### Gap between filled and empty levels and outward shift of the neighbours of point defects in crystals that contain selenium

For 8 point defects in crystals that contain selenium I have put together the gap between filled and empty levels and outward shift of the neighbours below. None of these numbers are measured. They come from PBE calculations run in CP2K 2026.2.

```
crystal     crystal structure                                                    defect  gap between filled and empty levels (eV)  mean outward shift of neighbours (Å)
Pb4TeSe3                 R-3m                       Se-on-Te antisite, cell of 32 atoms                                     0.391                                 −0.09
ZnHg2SeS2                P3m1                       Hg-on-Zn antisite, cell of 24 atoms                                     0.000                                  0.16
ZrHfSe4                 I-4m2      Se vacancy (next to 1 Hf and 2 Zr), cell of 29 atoms                                     0.000                                  0.36
Sb4Te5Se                    –  Se-on-Te antisite (site 2 of 3), sheet, cell of 20 atoms                                     0.538                                 −0.03
KPt2Se3                  R-3m                              Se vacancy, cell of 23 atoms                                     0.026                                 −0.16
HfSeS                       –                       Hf vacancy, sheet, cell of 35 atoms                                     0.078                                  0.11
Na3CaLuSe4              P-43m                       Na-on-Ca antisite, cell of 36 atoms                                     0.000                                 −0.01
Pt2TeSe3                    –         Se vacancy (site 2 of 3), sheet, cell of 23 atoms                                     0.000                                  0.31
```

- Of the crystals in the table, the Se vacancy in ZrHfSe4 has the largest outward shift of the neighbours (0.36 Å) and the Se vacancy in KPt2Se3 the smallest outward shift of the neighbours (−0.16 Å).
- As a rough guide, the crystals whose gap between filled and empty levels is larger are mostly the ones whose outward shift of the neighbours is smaller.
- The tendency does not hold for the Se-on-Te antisite in Sb4Te5Se and the Se vacancy in KPt2Se3. Although the Se-on-Te antisite in Sb4Te5Se has a larger gap between filled and empty levels (0.538 eV against 0.026 eV), its outward shift of the neighbours (−0.03 Å) is larger than that of the Se vacancy in KPt2Se3 (−0.16 Å).